The following data cover 14 crystals of three elements. For each crystal they give the density, transverse speed of sound and elastic constant C11, calculated with PBEsol in GPAW 26.7.0.

```
crystal                    density (g/cm³)  transverse speed of sound (km/s)  C11 (GPa)
GaAsS4 (I-4)                           3.2                               2.0       36.4
Al4GaAs5 (I-4)                         4.0                               3.2      116.9
BaMg2Sb2 (P-3m1)                       4.5                               2.4       75.4
LiGaGe (half-Heusler)                  4.7                               2.9       93.5
LiGaC (half-Heusler)                   4.7                               5.1      331.3
Ba4TeSe3 (Pm-3m)                       5.1                               2.1       88.6
TiAg4S4 (I-42m)                        5.3                               1.5      101.3
TiSnO3 (P4mm)                          5.5                               2.6      197.9
Ge2SnTe3 (P3m1)                        6.5                               2.2       97.1
LiGa2Ni (Heusler)                      6.8                               2.8      137.9
PbTiO3 (cubic perovskite)              8.3                               3.4      321.4
LuNiSb (half-Heusler)                 10.0                               2.6      214.6
CrPtSb2 (P-3m1)                       10.1                               1.9      138.3
NiPtRu2 (P-6m2)                       14.4                               2.7      467.7
```

In most cases, a higher density goes with a higher elastic constant C11. The trend does not hold for LiGa2Ni relative to LiGaC. The density is higher for LiGa2Ni (6.8 g/cm³) than for LiGaC (4.7 g/cm³). The elastic constant C11 of LiGa2Ni (137.9 GPa) is nonetheless lower than that of LiGaC (331.3 GPa).